# Calculated mean nearest-neighbour distance and density of crystals of space group Pmm2

The table below lists the mean nearest-neighbour distance and density of 12 crystals of space group Pmm2, calculated at the r2SCAN level with VASP. The mean atomic mass given in the table follows from the composition alone and does not depend on the calculations.

| crystal | mean nearest-neighbour distance (Å) | density (g/cm³) | mean atomic mass (u) |
|---|---|---|---|
| AlBPN | 1.7877 | 3.086 | 20.69 |
| Al4Sb3As | 2.5757 | 4.099 | 68.52 |
| In4SbAs2N | 2.5234 | 5.922 | 93.11 |
| Ga3InAs4 | 2.4761 | 5.370 | 77.96 |
| Pt2WMo | 2.7366 | 18.252 | 167.49 |
| Al4As2PN | 2.2512 | 3.425 | 37.84 |
| CuAuPdSn | 2.7536 | 12.309 | 121.41 |
| Mg2TiSnO6 | 1.9280 | 3.931 | 31.12 |
| MgSnS2 | 2.6465 | 3.996 | 51.78 |
| SiGeSn2 | 2.5582 | 5.040 | 84.53 |
| Sc2GaInN4 | 2.2039 | 6.060 | 41.31 |
| BaPbPBr | 2.9152 | 4.229 | 113.85 |

- A higher mean atomic mass is mostly found in crystals whose mean nearest-neighbour distance is also larger.
- Not all pairs follow the trend. For MgSnS2, the mean nearest-neighbour distance is larger than for In4SbAs2N (2.6465 Å against 2.5234 Å), while the mean atomic mass of MgSnS2 (51.78 u) is lower than that of In4SbAs2N (93.11 u).
- A further exception concerns BaPbPBr and Pt2WMo: although BaPbPBr has the larger mean nearest-neighbour distance (2.9152 Å against 2.7366 Å), its mean atomic mass of 113.85 u is lower than the 167.49 u found for Pt2WMo.

It should be kept in mind that calculations of this kind leave open whether every one of these crystals can be made, as some exist only on paper.